**Calculated elastic constant C44 and minimum optical phonon frequency for crystals that contain cobalt**

Below you'll find the elastic constant C44 and minimum optical phonon frequency of 12 crystals that contain cobalt. Everything was calculated in MACE 0.3.16 at the MACE-MPA-0 level.

\begin{tabular}{lrrr}
\hline
crystal & structure & C44 (GPa) & min. optical phonon at Γ (cm⁻¹) \\
\hline
InCoCu & P6\_3/mmc & 33 & -32 \\
Mg2Co & P6\_222 & 17 & 18 \\
CoPtMo6 & Pm-3 & 57 & 61 \\
HfCo3P2 & P6/mmm & 89 & 64 \\
Al6CoPt & P-6m2 & 33 & 67 \\
Co5Cu & P-3m1 & 76 & 69 \\
LaCoPS & P4/nmm & 64 & 85 \\
LuCo2SiGe & I4mm & 80 & 97 \\
CoPtSi & P3m1 & 76 & 98 \\
Co3HgC & Pm-3m & 73 & 114 \\
FeCoNi2 & Heusler & 142 & 157 \\
Al3CoCu & P3m1 & 77 & 165 \\
\hline
\end{tabular}

The range of minimum optical phonon frequency runs from -32 cm⁻¹ for InCoCu up to 165 cm⁻¹ for Al3CoCu. Roughly speaking, crystals with a higher minimum optical phonon frequency tend to have a higher elastic constant C44 too. It doesn't hold for Co3HgC compared with HfCo3P2. Its minimum optical phonon frequency is higher (114 cm⁻¹ against 64 cm⁻¹), yet its elastic constant C44, at 73 GPa, is lower than that of HfCo3P2, at 89 GPa.

Keep in mind what a negative entry means here. It is an imaginary phonon frequency, and it signals that the crystal is not stable in the form we computed.